Calculated values of the change in volume per atom and distance to the site's neighbours follow for 8 antimony-doped crystals. The method is PBEsol, and the program is the unnamed code.

| crystal | crystal structure | defect | change in volume (%) | mean distance to neighbours (Å) |
|---|---|---|---|---|
| SnPb4TeSe4 | Cm | Sb-doped, cell of 30 atoms | −0.665 | 2.919 |
| Pb2TeSe | C2/m | Sb-doped, cell of 36 atoms | −0.494 | 3.012 |
| ThBi | Imma | Sb-doped, cell of 32 atoms | −0.373 | 3.441 |
| W | bcc | Sb-doped, cell of 32 atoms | 0.711 | 2.796 |
| Ca3GeO | Pm-3m | Sb-doped, cell of 40 atoms | 0.721 | 3.366 |
| Mg2Si | antifluorite | Sb-doped, cell of 48 atoms | 1.052 | 2.900 |
| Pt | fcc | Sb-doped, cell of 27 atoms | 1.084 | 2.784 |
| AlP | zinc blende | Sb-doped, cell of 54 atoms | 1.338 | 2.565 |

In most cases, a crystal whose change in volume per atom is larger has a smaller distance to the site's neighbours. Compare Sb-doped ThBi with Sb-doped SnPb4TeSe4: the change in volume per atom is −0.373 % and −0.665 %, so Sb-doped ThBi has the larger change in volume per atom. The distance to the site's neighbours of Sb-doped ThBi (3.441 Å) is nevertheless larger than that of Sb-doped SnPb4TeSe4 (2.919 Å). Compare Sb-doped W and Sb-doped Ca3GeO: change in volume per atom 0.711 % and 0.721 %, distance to the site's neighbours 2.796 Å and 3.366 Å. The first pair is close, the second is not.